**Data on change in volume per atom and distance to the site's neighbours for point defects in crystals that contain palladium**

The table lists change in volume per atom and distance to the site's neighbours for 8 point defects in crystals that contain palladium, calculated with SevenNet-l3i5 in SevenNet 0.13.0.

```
crystal      crystal structure                      defect  change in volume (%)  mean distance to neighbours (Å)
Li2PdP2O7                 Imma   F-doped, cell of 24 atoms                  2.17                            1.809
PdPt3Si2Ge2                 Pm  Ga-doped, cell of 32 atoms                  0.36                            2.697
PdPtSi2                 Pmn2_1                      25% Sb                  9.78                            2.854
Co3PdSi4                    R3                    12.5% Ga                  1.67                            2.663
Ni2Pd                   I4/mmm  Zn-doped, cell of 27 atoms                  0.35                            2.614
FePd                      R-3m                    12.5% Mn                 -0.17                            2.739
PdSe2                     Pa-3  Ag-doped, cell of 24 atoms                  2.09                            2.795
PdBi2                     C2/m                    4.17% Sn                 -0.50                            2.857
```

A relation between distance to the site's neighbours and change in volume per atom cannot be made out from these values. Mean change in volume per atom: 3.94 % for the 3 crystals that contain silicon, 0.79 % for the rest. PdBi2 with 4.17% Sn has the smallest change in volume per atom in the table, at -0.50 %. The largest change in volume per atom, 9.78 %, is found for PdPtSi2 with 25% Sb.